The data set covers 18 crystals of two elements. Their volume per atom, elastic constant C44 and maximum zone-centre phonon frequency without LO shift are computed values, from PBE calculations run in CP2K.

```
crystal             volume per atom (Å³)  C44 (GPa)  max. phonon at Γ, no LO shift (cm⁻¹)
WMo (CsCl type)                   15.957     122.98                                 180.1
HgTe (P3_221)                     33.485      12.25                                 164.1
SnC (zinc blende)                 16.777     114.64                                 531.1
AlN (wurtzite)                    10.619     114.31                                 706.9
TiO2 (P4_2/mnm)                   10.694     115.36                                 770.7
NbRh3 (Cu3Au type)                14.842     179.99                                 210.5
WGe2 (I4/mmm)                     15.597     137.07                                 261.0
NbGe2 (I4/mmm)                    16.788     139.53                                 209.0
WSe3 (ReO3 type)                  30.208      17.03                                 228.4
InPt3 (Cu3Au type)                16.640      86.34                                 177.9
Al3Mo (I4/mmm)                    15.237      88.99                                 366.3
NbMo2 (I4/mmm)                    16.643      80.26                                 255.6
V2W (cubic Laves)                 14.214      93.52                                 452.4
SrH2 (fluorite)                   16.935      25.48                                 844.0
SiSn (P-3m1)                      27.875      23.73                                 366.0
GeSn (wurtzite)                   30.143      23.76                                 222.5
TiAl3 (Cu3Au type)                15.747      76.52                                 342.8
TiAl2 (fluorite)                  19.958       6.80                                 316.3
```

- The highest elastic constant C44 in the table belongs to NbRh3 (179.99 GPa), and the lowest to TiAl2 (6.80 GPa).
- On the whole, elastic constant C44 and volume per atom move in opposite directions: where the elastic constant C44 is higher, the volume per atom tends to be smaller.
- The trend does not hold for NbGe2 and Al3Mo. Although NbGe2 has the higher elastic constant C44 of the two (139.53 GPa versus 88.99 GPa), its volume per atom of 16.788 Å³ is larger than that of Al3Mo (15.237 Å³).